# A computational survey of net spin moment per atom and volume per atom in crystals that contain tin

Using optB88-vdW within SIESTA, we calculated the net spin moment per atom and volume per atom of 6 crystals that contain tin. The results are collected in the table. The mean atomic mass is not a computed quantity but follows directly from the chemical formula.

| crystal | mean atomic mass (u) | net moment per atom (μB) | volume per atom (Å³) |
|---|---|---|---|
| Mn3SnC (P-4m2) | 59.1 | 0.000 | 12.419 |
| Mn3SnN (P-4m2) | 59.5 | 0.000 | 12.418 |
| Mn3SnO (P-4m2) | 59.9 | 0.000 | 14.498 |
| TiCo2Sn (Heusler) | 71.1 | 0.497 | 14.096 |
| CoNi2Sn (Heusler) | 73.8 | 0.395 | 13.356 |
| ReSnSe4 (P2/m) | 103.5 | 0.160 | 24.547 |

With some exceptions, the crystals with a higher mean atomic mass also show a larger net spin moment per atom. This tendency is not without exceptions. Although ReSnSe4 has the higher mean atomic mass (103.5 u against 71.1 u for TiCo2Sn), its net spin moment per atom of 0.160 μB is smaller than that of TiCo2Sn, 0.497 μB.